**Worked example: formation energy and density of crystals that contain zirconium**

Here we look at 14 crystals that contain zirconium. For each one, the formation energy and density were calculated with HSE06, using VASP.

| crystal | structure | formation energy (eV/atom) | density (g/cm³) |
|---|---|---|---|
| Zr2HfTiS8 | C222 | -1.5050 | 4.00 |
| Ca2ZrO4 | I4/mmm | -3.1980 | 3.89 |
| ZrS | NiAs type | -1.7274 | 5.90 |
| MgZrAlIr | F-43m | -0.8059 | 8.47 |
| ZrO2 | fluorite | -3.6010 | 6.27 |
| ZrZnO3 | I4/mcm | -2.3545 | 5.49 |
| Zr3SnO8 | Immm | -3.1200 | 5.71 |
| Ba2ZrSnO6 | Fm-3m | -2.9139 | 6.72 |
| Zr2HfTiS6O2 | C2 | -1.8071 | 3.95 |
| Zr2SiGeO8 | I-4m2 | -3.0238 | 5.03 |
| Ba4ZrHfTi2O12 | I4/mmm | -3.3825 | 6.75 |
| Zr2HfTiO8 | C222 | -3.5536 | 5.55 |
| ZrSiO4 | F-43m | -3.1946 | 2.19 |
| ZrSiSe4 | I4_1/amd | -0.8863 | 4.87 |

- The density ranges from 2.19 g/cm³ for ZrSiO4 up to 8.47 g/cm³ for MgZrAlIr.
- Sorting the table by formation energy does not put the density into any recognisable order.
- Splitting the table in two is useful here: the 3 crystals that contain silicon average 4.03 g/cm³ in density, and the others average 5.70 g/cm³.